Using GPAW and PBEsol, we obtained the band gap, density, mean nearest-neighbour distance and effective electron mass of 8 crystals of space group R3c, listed in the table that follows. Compared with measurements, band gaps from PBEsol are usually on the small side.

```
crystal,band gap (eV),density (g/cm³),mean nearest-neighbour distance (Å),electron mass (mₑ)
NaSbS3,0.378,3.567,2.511,0.405
KTaS3,0.496,4.715,2.469,0.798
Ag3PS3,0.952,5.322,2.269,0.446
Cu3PS3,0.957,4.503,2.198,0.438
Ag3AsO3,1.874,7.676,1.980,1.151
LuAlO3,5.087,8.208,1.943,0.378
Ag3PO3,1.237,7.195,1.916,0.536
ZnSiO3,3.691,5.535,1.826,0.321
```

The density ranges from 3.567 g/cm³ for NaSbS3 to 8.208 g/cm³ for LuAlO3. Broadly, where the density is higher, the band gap is larger too.

The trend does not hold for KTaS3 and Cu3PS3. Although the density of KTaS3 is higher (4.715 g/cm³ versus 4.503 g/cm³), its band gap (0.496 eV) is smaller than that of Cu3PS3 (0.957 eV). Splitting the table, we find a mean density of 4.527 g/cm³ for the 4 crystals that contain sulfur and of 7.154 g/cm³ for all others.